# Calculated volume per atom and band gap of crystals of space group P31m

We report calculated volume per atom and band gap for 6 crystals of space group P31m. Calculations used PBE+D3(BJ) in the unnamed code. The mean atomic mass is not a calculated quantity. It follows directly from the chemical formula.

| crystal | volume per atom (Å³) | mean atomic mass (u) | band gap (eV) |
|---|---|---|---|
| Pt6Te6SeS5 | 20.446 | 120.85 | 0.0 |
| Zn6Bi3BrCl2 | 29.182 | 97.50 | 0.0 |
| Al5GaTl6Se9S3 | 26.777 | 93.24 | 0.5 |
| Zn6Sb3BrCl2 | 27.601 | 75.70 | 0.0 |
| Zn6As3BrCl2 | 24.229 | 63.99 | 0.0 |
| Zn6P3BrCl2 | 22.614 | 53.00 | 0.0 |

The volume per atom of Zn6Bi3BrCl2, 29.182 Å³, is the maximum of the set. The minimum, 20.446 Å³, belongs to Pt6Te6SeS5. No correlation between band gap and volume per atom can be identified from these values. For Zn6P3BrCl2 22.614 Å³, Zn6As3BrCl2 24.229 Å³, Zn6Sb3BrCl2 27.601 Å³, Zn6Bi3BrCl2 29.182 Å³, where a single element is replaced by its heavier homologue, the volume per atom rises at every step. As is usual for PBE+D3(BJ), the calculated band gaps are expected to fall below measured ones.